Computed minimum direct gaps of crystals that contain lithium

This table collects calculated values of minimum direct gaps for 8 crystals that contain lithium. The calculations used revTPSS as implemented in VASP. The crystal structures had been relaxed beforehand with a different method, PBE. Unlike the other columns, the mean atomic mass requires no calculation beyond the formula.

\begin{tabular}{lrr}
\hline
crystal & mean atomic mass (u) & minimum direct gap (eV) \\
\hline
Li2IrReO6 (R-3) & 48.83 & 0.49 \\
Li2Mg2Pb2O5 (P-3m1) & 50.63 & 0.59 \\
Li2PbTeO6 (R3) & 44.47 & 1.24 \\
Li2Hf2O5 (P4/mmm) & 50.09 & 2.63 \\
Li2WSnO6 (R3) & 41.24 & 3.00 \\
Li2BiAsF12 (P-1) & 32.86 & 3.01 \\
Li2HfWO6 (R3) & 47.22 & 3.20 \\
Sr2Li2Mg2O5 (P-3m1) & 28.88 & 3.63 \\
\hline
\end{tabular}

Of all crystals in the table, Sr2Li2Mg2O5 has the largest minimum direct gap, at 3.63 eV. The smallest minimum direct gap belongs to Li2IrReO6, at 0.49 eV. The mean atomic mass and the minimum direct gap broadly run in opposite directions. Compare Li2HfWO6 with Li2WSnO6. The mean atomic mass is 47.22 u for Li2HfWO6 and 41.24 u for Li2WSnO6. The minimum direct gap, however, is 3.20 eV for Li2HfWO6 and 3.00 eV for Li2WSnO6, so it is larger for Li2HfWO6. Similar mean atomic masses need not mean similar minimum direct gaps. For Li2Mg2Pb2O5 and Li2Hf2O5 the mean atomic mass is 50.63 u and 50.09 u, while the minimum direct gap is 0.59 eV and 2.63 eV.